Computed change in volume per atom and distance to the site's neighbours: point defects in crystals that contain selenium

GPAW calculations with PBE+D3(BJ) give the change in volume per atom and distance to the site's neighbours listed here for 14 point defects in crystals that contain selenium.

\begin{tabular}{lrrrr}
\hline
crystal & crystal structure & defect & change in volume (\%) & mean distance to neighbours (Å) \\
\hline
W4Se5S3 & P3m1 & Ta-doped, cell of 36 atoms & 0.41 & 2.56 \\
GaInSe2 & P6\_3mc & Sn-doped, −1.5\% biaxial strain in the (0001) plane, cell of 32 atoms & -0.11 & 2.69 \\
Hf3TeSe3S2 & P3m1 & Sb-doped, cell of 36 atoms & 0.43 & 2.88 \\
Ga4Te2SeS & P3m1 & Si-doped, cell of 32 atoms & -0.28 & 2.54 \\
TaInSe2S2 & Pm & Sn-doped, cell of 24 atoms & -1.23 & 2.64 \\
W4Te5Se3 & Pm & 20\% Sb & -1.80 & 2.78 \\
HfSeS & Pm & 12.5\% As & -0.83 & 2.68 \\
GaInTeSe & P-6m2 & Sn-doped, −0.5\% biaxial strain in the (0001) plane, cell of 32 atoms & 0.60 & 2.73 \\
InSe & P-6m2 & Bi-doped, cell of 32 atoms & 1.67 & 2.87 \\
ZrSe2 & CdI2 type & Hf-doped, cell of 27 atoms & 0.03 & 2.67 \\
TiSnSeS3 & P3m1 & Te-doped, cell of 24 atoms & 1.83 & 2.80 \\
HfSe2 & CdI2 type & 12.5\% P & -3.47 & 2.55 \\
TaW3Se8 & Pmm2 & 6.25\% Bi & 2.19 & 2.97 \\
Sn2SeS3 & P2/m & Bi-doped, cell of 24 atoms & 1.54 & 3.04 \\
\hline
\end{tabular}

A larger change in volume per atom is mostly found in crystals whose distance to the site's neighbours is larger. An exception: W4Te5Se3 with 20% Sb has a larger distance to the site's neighbours than Ta-doped W4Se5S3 (2.78 Å against 2.56 Å), while its change in volume per atom is smaller (-1.80 % against 0.41 %). Bi-doped Sn2SeS3 has the largest distance to the site's neighbours in the table, 3.04 Å, and Si-doped Ga4Te2SeS the smallest, 2.54 Å. A similar distance to the site's neighbours need not mean a similar change in volume per atom. Ta-doped W4Se5S3 has 2.56 Å and 0.41 %, HfSe2 with 12.5% P has 2.55 Å and -3.47 %.